The table lists mean nearest-neighbour distance and work function for 16 films with (001) faces, calculated with LDA in VASP 6.6.1.

| crystal | crystal structure | film | mean nearest-neighbour distance (Å) | work function (eV) |
|---|---|---|---|---|
| VNi2(001) | Immm | 7.4 Å | 2.4321 | 5.27 |
| TaNb2CN2(001) | Immm | 14.0 Å | 2.1355 | 3.72 |
| PtMo(001) | – | 10 Å, Pt at the surface | 2.6776 | 5.42 |
| Li3Zn5Cd2(001) | – | 7 Å, Cd at the surface | 2.5933 | 4.25 |
| NiSi(001) | Pnma | 13.7 Å | 2.2435 | 4.64 |
| Al(001) | fcc | 10.0 Å | 2.8156 | 4.48 |
| SeS(001) | P4/mmm | 11.0 Å | 2.5214 | 5.40 |
| MgAg2(001) | Immm | 4.4 Å | 2.7995 | 4.51 |
| Li3Zn5Ag2(001) | – | 7 Å, Ag at the surface | 2.5664 | 4.43 |
| ZrTiSi4(001) | – | 8 Å, Zr at the surface | 2.5360 | 3.69 |
| W2MoSi6(001) | C222 | 6.6 Å | 2.5123 | 4.56 |
| W(001) | bcc | 4.7 Å | 2.6515 | 4.52 |
| VCrW(001) | – | 13 Å, Cr at the surface | 2.4028 | 4.64 |
| TiSi(001) | Pnma | 12.3 Å | 2.4358 | 4.30 |
| Zr2Au(001) | I4/mmm | 5.7 Å | 2.8835 | 4.06 |
| GdSb(001) | rock salt | 12.2 Å | 3.0296 | 4.34 |

The table shows no clear relation between work function and mean nearest-neighbour distance. Close in work function (4.30 eV, 4.34 eV), TiSi(001) and GdSb(001) are clearly apart in mean nearest-neighbour distance (2.4358 Å, 3.0296 Å).